We ran PBE calculations in Quantum ESPRESSO 7.5 on 6 crystals of space group Fdd2, and the table shows the resulting minimum direct gaps. The mean atomic mass in the table was not calculated but simply worked out from each formula.

<table>
<tr><th>crystal</th><th>mean atomic mass (u)</th><th>minimum direct gap (eV)</th></tr>
<tr><td>Na2ZnSi2O6</td><td>23.96</td><td>3.90</td></tr>
<tr><td>V2Te2O9</td><td>38.54</td><td>2.26</td></tr>
<tr><td>PtF4</td><td>54.21</td><td>1.24</td></tr>
<tr><td>NaBiS2</td><td>74.02</td><td>1.32</td></tr>
<tr><td>GeSe2</td><td>76.86</td><td>1.55</td></tr>
<tr><td>Au2O3</td><td>88.39</td><td>1.10</td></tr>
</table>

Looking at the minimum direct gap, the values span from 1.10 eV for Au2O3 to 3.90 eV for Na2ZnSi2O6. There is a general tendency for the minimum direct gap to be smaller in crystals whose mean atomic mass is higher, with some exceptions. One exception to this is GeSe2, which has a higher mean atomic mass than PtF4 (76.86 u against 54.21 u), yet its minimum direct gap of 1.55 eV is larger than the 1.24 eV of PtF4. Taken as a group, the 3 crystals that contain oxygen have a mean minimum direct gap of 2.42 eV, the others one of 1.37 eV.